This table brings together 10 nitrogen vacancies and their outward shift of the neighbours and maximum shift of a host atom. The numbers come from r2SCAN calculations run in VASP.

<table>
<tr><th>crystal</th><th>crystal structure</th><th>defect</th><th>mean outward shift of neighbours (Å)</th><th>max. shift of a host atom (Å)</th></tr>
<tr><td>Hf8N5</td><td>P-4m2</td><td>N vacancy (site 4 of 4), cell of 25 atoms</td><td>0.040</td><td>0.06</td></tr>
<tr><td>YSc2InN4</td><td>I4/mmm</td><td>N vacancy (next to 1 In, 4 Sc and 1 Y), cell of 31 atoms</td><td>0.052</td><td>0.21</td></tr>
<tr><td>Ti2N</td><td>P4_2/mnm</td><td>N vacancy, cell of 23 atoms</td><td>0.028</td><td>0.07</td></tr>
<tr><td>NaTaN2</td><td>R-3m</td><td>N vacancy, cell of 27 atoms</td><td>0.155</td><td>0.16</td></tr>
<tr><td>HfTi2N3</td><td>I4/mmm</td><td>N vacancy (next to 4 Hf and 2 Ti), cell of 29 atoms</td><td>0.024</td><td>0.03</td></tr>
<tr><td>InN</td><td>wurtzite</td><td>N vacancy, cell of 35 atoms</td><td>−0.048</td><td>0.05</td></tr>
<tr><td>NaSi2N3</td><td>Cmc2_1</td><td>N vacancy (5-fold site), cell of 35 atoms</td><td>0.037</td><td>0.13</td></tr>
<tr><td>Sc4AlN5</td><td>C2/m</td><td>N vacancy (next to 1 Al and 5 Sc), cell of 29 atoms</td><td>0.075</td><td>0.14</td></tr>
<tr><td>ZrHf2CN2</td><td>P-3m1</td><td>N vacancy, cell of 23 atoms</td><td>0.041</td><td>0.05</td></tr>
<tr><td>MgGeN2</td><td>R3m</td><td>N vacancy (next to 3 Ge and 1 Mg), cell of 27 atoms</td><td>−0.002</td><td>0.05</td></tr>
</table>

The outward shift of the neighbours and the maximum shift of a host atom mostly go up together in this table: a larger outward shift of the neighbours usually comes with a larger maximum shift of a host atom. Not every crystal fits, though. The N vacancy in ZrHf2CN2 has a larger outward shift of the neighbours than the N vacancy in Ti2N (0.041 Å against 0.028 Å), yet a smaller maximum shift of a host atom (0.05 Å against 0.07 Å). The outward shift of the neighbours ranges from −0.048 Å for the N vacancy in InN up to 0.155 Å for the N vacancy in NaTaN2.